## Point defects in crystals that contain lead: maximum gap near the Fermi level, change in volume per atom and distance to the site's neighbours

This table gives calculated maximum gap near the Fermi level, change in volume per atom and distance to the site's neighbours for 9 point defects in crystals that contain lead. The calculations used PBE and were run in SIESTA 5.4.2.

```json
[
  {"crystal": "Pb2SeS", "crystal structure": "P4/nmm", "defect": "25% P", "max. gap near the Fermi level (eV)": 0.252, "change in volume (%)": -1.046, "mean distance to neighbours (Å)": 3.0330},
  {"crystal": "SnPbTe2", "crystal structure": "R-3m", "defect": "14.3% Sb", "max. gap near the Fermi level (eV)": 0.333, "change in volume (%)": 0.091, "mean distance to neighbours (Å)": 3.1650},
  {"crystal": "PbSe", "crystal structure": "I4/mmm", "defect": "6.25% Au, +1% biaxial strain in the (001) plane", "max. gap near the Fermi level (eV)": 0.481, "change in volume (%)": -0.925, "mean distance to neighbours (Å)": 2.9511},
  {"crystal": "NbCoPb", "crystal structure": "Imm2", "defect": "12.5% Fe, +3% biaxial strain in the (110) plane", "max. gap near the Fermi level (eV)": 0.487, "change in volume (%)": 0.276, "mean distance to neighbours (Å)": 2.6458},
  {"crystal": "Ba2HfPbO6", "crystal structure": "P4/mmm", "defect": "Sb-doped, cell of 40 atoms", "max. gap near the Fermi level (eV)": 0.669, "change in volume (%)": -0.345, "mean distance to neighbours (Å)": 2.0694},
  {"crystal": "MgPbSeS", "crystal structure": "R3m", "defect": "As-doped, cell of 28 atoms", "max. gap near the Fermi level (eV)": 0.820, "change in volume (%)": 0.343, "mean distance to neighbours (Å)": 2.8129},
  {"crystal": "HfSnPb2O6", "crystal structure": "Amm2", "defect": "8.33% N", "max. gap near the Fermi level (eV)": 1.157, "change in volume (%)": 1.113, "mean distance to neighbours (Å)": 2.1608},
  {"crystal": "NbAlPb2O6", "crystal structure": "P4/mmm", "defect": "16.7% F", "max. gap near the Fermi level (eV)": 1.694, "change in volume (%)": 1.754, "mean distance to neighbours (Å)": 2.0228},
  {"crystal": "BaZr2PbO6", "crystal structure": "Pmm2", "defect": "8.33% Cl", "max. gap near the Fermi level (eV)": 2.986, "change in volume (%)": 4.803, "mean distance to neighbours (Å)": 2.5477}
]
```

On the whole, the maximum gap near the Fermi level and the change in volume per atom rise together, though not in every case. PbSe with 6.25% Au and SnPbTe2 with 14.3% Sb run the other way. The maximum gap near the Fermi level of PbSe with 6.25% Au, at 0.481 eV, is larger than the 0.333 eV of SnPbTe2 with 14.3% Sb, yet the change in volume per atom of PbSe with 6.25% Au is smaller, at -0.925 % against 0.091 %. In the table, 4 crystals contain oxygen. Their mean maximum gap near the Fermi level is 1.627 eV, compared with 0.475 eV for the rest. BaZr2PbO6 with 8.33% Cl has the largest maximum gap near the Fermi level in the table, at 2.986 eV. Pb2SeS with 25% P has the smallest maximum gap near the Fermi level, at 0.252 eV.